Results for crystals of space group P31m: band gap and lattice parameter a

Listed in the table are the band gap and lattice parameter a of 17 crystals of space group P31m, computed with LDA using the SIESTA 5.4.2 code. The mean atomic mass, by contrast, is not a result of the calculations. It can be found from the formula.

| crystal | mean atomic mass (u) | band gap (eV) | a (Å) |
|---|---|---|---|
| TaNb2V3N6 | 50.30 | 0.00 | 5.29 |
| Al2Ga3InP3N3 | 42.74 | 0.00 | 6.08 |
| In6AsN5 | 69.49 | 0.00 | 6.31 |
| Si6Ge5C | 45.31 | 0.20 | 6.48 |
| Ti5SiC6 | 28.29 | 0.00 | 6.07 |
| GeSn6C5 | 70.41 | 0.35 | 6.35 |
| Hg6TeS5 | 124.29 | 0.00 | 7.30 |
| Mg3Zn3TeSe3S2 | 58.14 | 1.81 | 7.04 |
| Zn6Te5Se | 92.44 | 1.16 | 7.32 |
| Zn6Te5S | 88.53 | 1.16 | 7.26 |
| Si6GeC5 | 25.10 | 1.46 | 5.54 |
| Ta5SiC6 | 83.74 | 0.00 | 6.21 |
| Zn6Te3SeS2 | 76.51 | 0.36 | 7.03 |
| Sn3Se5S | 87.01 | 0.19 | 6.61 |
| SiSn5C6 | 57.81 | 1.86 | 6.00 |
| GePb6C5 | 114.66 | 0.00 | 6.65 |
| Nb5SiC6 | 47.06 | 0.00 | 6.22 |

The mean atomic mass follows the lattice parameter a fairly well here. In most pairs of crystals, the one with the larger lattice parameter a also has the higher mean atomic mass. Not every pair follows this pattern. Compare Si6Ge5C and Ta5SiC6: Si6Ge5C has the larger lattice parameter a, 6.48 Å to 6.21 Å, and still its mean atomic mass, 45.31 u, is lower than the 83.74 u of Ta5SiC6. The 5 crystals that contain tellurium have a mean lattice parameter a of 7.19 Å, while the rest average 6.15 Å.